For 10 crystals of space group R3m, we calculated the volume per atom, density and band gap with SCAN, using VASP 6.6.1. The results are collected in the table that follows.

```
crystal   volume per atom (Å³)  density (g/cm³)  band gap (eV)
Sc2O3                   12.279              3.7            3.4
NaNbO3                  12.701              4.3            2.7
InAlN2                  12.867              5.5            1.2
Si2Ge3C3                13.814              4.7            0.2
B5Sb2P3                 14.118              4.6            0.4
Ga4InP5                 21.221              4.3            1.5
GaAlAs2                 22.740              4.5            1.2
Zn2TeSe                 25.341              5.5            1.0
BiSb6As                 30.132              7.0            0.0
InAlSb2                 31.905              5.0            0.6
```

No crystal here exceeds BiSb6As in density, which reaches 7.0 g/cm³, and none falls below Sc2O3, at 3.7 g/cm³. There is a general tendency in the table for a larger band gap to go along with a lower density.

One exception is InAlN2. Its band gap of 1.2 eV is larger than the 0.4 eV of B5Sb2P3, but its density, at 5.5 g/cm³, is higher than that of B5Sb2P3, at 4.6 g/cm³. If we separate the 3 crystals that contain antimony from the rest, the mean density comes to 5.5 g/cm³ for that group and 4.6 g/cm³ for the others.